For 15 crystals that contain silicon we calculated the elastic constant C44, volume per atom, elastic constant C11 and bulk modulus with PET-OMAD-S, using UPET 0.3.1, and the results are collected in the following table.

```json
[
  {"crystal": "Ir3Si2 (P-3m1)", "C44 (GPa)": 117.4, "volume per atom (Å³)": 14.0, "C11 (GPa)": 394, "bulk modulus (GPa)": 243},
  {"crystal": "NbSi3C4 (P3m1)", "C44 (GPa)": 15.9, "volume per atom (Å³)": 11.3, "C11 (GPa)": 383, "bulk modulus (GPa)": 204},
  {"crystal": "VMo4Si10 (I4/mmm)", "C44 (GPa)": 162.5, "volume per atom (Å³)": 13.1, "C11 (GPa)": 354, "bulk modulus (GPa)": 196},
  {"crystal": "ZrPt2Si2 (I4/mmm)", "C44 (GPa)": 67.8, "volume per atom (Å³)": 15.7, "C11 (GPa)": 245, "bulk modulus (GPa)": 187},
  {"crystal": "ZrSiN2 (P4/mmm)", "C44 (GPa)": 35.5, "volume per atom (Å³)": 11.1, "C11 (GPa)": 360, "bulk modulus (GPa)": 187},
  {"crystal": "NbRhSi (half-Heusler)", "C44 (GPa)": 94.3, "volume per atom (Å³)": 16.6, "C11 (GPa)": 278, "bulk modulus (GPa)": 184},
  {"crystal": "Ta3Al2Si2C3 (R3m)", "C44 (GPa)": 86.0, "volume per atom (Å³)": 12.7, "C11 (GPa)": 311, "bulk modulus (GPa)": 178},
  {"crystal": "YNi2Si2 (I4/mmm)", "C44 (GPa)": 83.8, "volume per atom (Å³)": 14.6, "C11 (GPa)": 231, "bulk modulus (GPa)": 138},
  {"crystal": "Si13C (R3)", "C44 (GPa)": 53.5, "volume per atom (Å³)": 18.2, "C11 (GPa)": 186, "bulk modulus (GPa)": 98},
  {"crystal": "LaZn3Si2 (P6/mmm)", "C44 (GPa)": 21.9, "volume per atom (Å³)": 17.5, "C11 (GPa)": 113, "bulk modulus (GPa)": 79},
  {"crystal": "SiGe (P6_3/mmc)", "C44 (GPa)": 41.2, "volume per atom (Å³)": 21.2, "C11 (GPa)": 144, "bulk modulus (GPa)": 77},
  {"crystal": "ZnSiAsP (P3m1)", "C44 (GPa)": 32.5, "volume per atom (Å³)": 20.3, "C11 (GPa)": 130, "bulk modulus (GPa)": 70},
  {"crystal": "SiSn2 (I4_1/amd)", "C44 (GPa)": 15.3, "volume per atom (Å³)": 22.9, "C11 (GPa)": 118, "bulk modulus (GPa)": 65},
  {"crystal": "CaSc2Si2 (P4mm)", "C44 (GPa)": 2.0, "volume per atom (Å³)": 28.9, "C11 (GPa)": 85, "bulk modulus (GPa)": 38},
  {"crystal": "SiO2 (P3_121)", "C44 (GPa)": 52.5, "volume per atom (Å³)": 12.9, "C11 (GPa)": 79, "bulk modulus (GPa)": 33}
]
```

The highest bulk modulus belongs to Ir3Si2 (243 GPa). The lowest bulk modulus belongs to SiO2 (33 GPa). On the whole, the bulk modulus goes up with the elastic constant C11: where the elastic constant C11 is higher, the bulk modulus tends to be higher too. Ta3Al2Si2C3 and ZrPt2Si2 go against this. Although Ta3Al2Si2C3 has the higher elastic constant C11 of the two, 311 GPa against 245 GPa, its bulk modulus is lower, 178 GPa against 187 GPa.